## Calculated density, volume per atom and density of states near the Fermi level for crystals of space group Cmmm

We look at 9 crystals of space group Cmmm. Their density, volume per atom and density of states near the Fermi level were calculated with PBEsol. The code was GPAW. The mean atomic mass does not depend on the method. It follows from the formula.

```
crystal     density (g/cm³)  volume per atom (Å³)  mean atomic mass (u)  DOS within 0.2 eV of the Fermi level (states/eV per atom)
TaWAs4                11.45                 16.06                   111                                                      0.466
RuSnS4                 4.84                 19.92                    58                                                      0.563
ZrCoH2                 7.46                  8.46                    38                                                      0.484
WMoO4                  8.75                 10.87                    57                                                      0.287
TaMo                  14.05                 16.36                   138                                                      0.677
Te                     6.82                 31.08                   128                                                      0.547
TiAl3                  3.36                 15.93                    32                                                      0.550
YNiSi3                 4.82                 15.99                    46                                                      0.275
ZrTi2Si2Ge             5.55                 15.73                    53                                                      0.548
```

There is a tendency here. A higher mean atomic mass mostly means a larger volume per atom. The tendency does not hold for WMoO4 and TiAl3. The mean atomic mass is 57 u for WMoO4 and 32 u for TiAl3. The volume per atom is 10.87 Å³ for WMoO4 and 15.93 Å³ for TiAl3, so smaller for WMoO4.